The table below lists the Debye temperature, entropy at 298 K and mean nearest-neighbour distance of 9 crystals of space group Im-3m, as I calculated them with PET-OMAD-S in UPET.

| crystal | elastic Debye temperature (K) | entropy at 298 K (J/(K·mol of atoms)) | mean nearest-neighbour distance (Å) |
|---|---|---|---|
| Sc4Cu3Ag | 332.75 | 38 | 2.82 |
| Ru3OsSi4 | 489.51 | 26 | 2.53 |
| Al4Co3Os | 558.45 | 23 | 2.49 |
| Mg4AuRh3 | 339.80 | 30 | 2.70 |
| Nb7Au | 290.37 | 36 | 2.82 |
| ScTi3Ru4 | 444.00 | 27 | 2.66 |
| Al4Ni3Os | 470.52 | 26 | 2.51 |
| ScAl3Ir4 | 404.49 | 28 | 2.63 |
| Al4CoOs3 | 435.95 | 26 | 2.56 |

- The entropy at 298 K of Sc4Cu3Ag, 38 J/(K·mol of atoms), is the highest in the table, and that of Al4Co3Os, 23 J/(K·mol of atoms), is the lowest.
- As a rule, the entropy at 298 K and the mean nearest-neighbour distance rise together in this table, though not in every case.
- I note ScAl3Ir4 and ScTi3Ru4 as one departure from the rule. The entropy at 298 K of ScAl3Ir4 (28 J/(K·mol of atoms)) is higher than that of ScTi3Ru4 (27 J/(K·mol of atoms)), and still its mean nearest-neighbour distance, 2.63 Å, is smaller than 2.66 Å.
- A mean entropy at 298 K of 25 J/(K·mol of atoms) is found for the 4 crystals that contain osmium, against 32 J/(K·mol of atoms) for the remaining ones.